## Crystals of space group R-3m that contain oxygen: calculated net spin moments per atom

Using CP2K 2026.2 with LDA, I calculated the net spin moments per atom of 9 crystals of space group R-3m that contain oxygen, as listed below. Before these runs, the structures had already been relaxed with PBEsol. The mean atomic mass did not need a calculation and simply followed from the chemical formula.

```
crystal     mean atomic mass (u)  net moment per atom (μB)
CoO                         37.5                      0.00
NiO                         37.3                      0.00
FeO                         35.9                      0.00
MnO                         35.5                      0.00
Ni3Ag2SbO8                  45.8                      0.21
NaNiO2                      28.4                      0.25
NaVO2                       26.5                      0.49
NaCrO2                      26.7                      0.75
Ti2Mn3NiO8                  31.9                      1.04
```

Crystals with a higher mean atomic mass mostly had a smaller net spin moment per atom. This did not hold for Ni3Ag2SbO8 compared with FeO. With a higher mean atomic mass of 45.8 u against 35.9 u, Ni3Ag2SbO8 still had a larger net spin moment per atom, 0.21 μB against 0.00 μB.